For 8 crystals that contain selenium, the density, minimum direct gap and volume per atom were calculated at the LDA level in SIESTA. The results are tabulated below. The mean atomic mass column was taken from the formula, not from the calculations.

```
crystal         structure  density (g/cm³)  minimum direct gap (eV)  mean atomic mass (u)  volume per atom (Å³)
Ge2Sb4Te7Se            Pm              6.5                    0.280                 114.6                 29.50
KNaSe              P4/nmm              2.7                    2.249                  47.0                 29.32
WTeSe                  Pm              9.7                    0.932                 130.1                 22.29
ZrSnSe2S2            P3m1              5.2                    1.145                  72.0                 23.19
MgSiSe3               R-3              4.6                    0.990                  57.9                 20.95
W2MoSe3S3              Cm              8.0                    1.357                  88.5                 18.33
Na2Se        antifluorite              2.8                    2.113                  41.7                 24.71
Pb3TeSe2             C2/c              8.5                    0.354                 151.2                 29.65
```

A larger minimum direct gap mostly went together with a lower mean atomic mass. W2MoSe3S3 and MgSiSe3 went against this trend. W2MoSe3S3 had the larger minimum direct gap of the two (1.357 eV against 0.990 eV), yet its mean atomic mass was higher: 88.5 u against 57.9 u. A mean minimum direct gap of 0.522 eV was found for the 3 crystals that contain tellurium, compared with 1.571 eV for the remainder.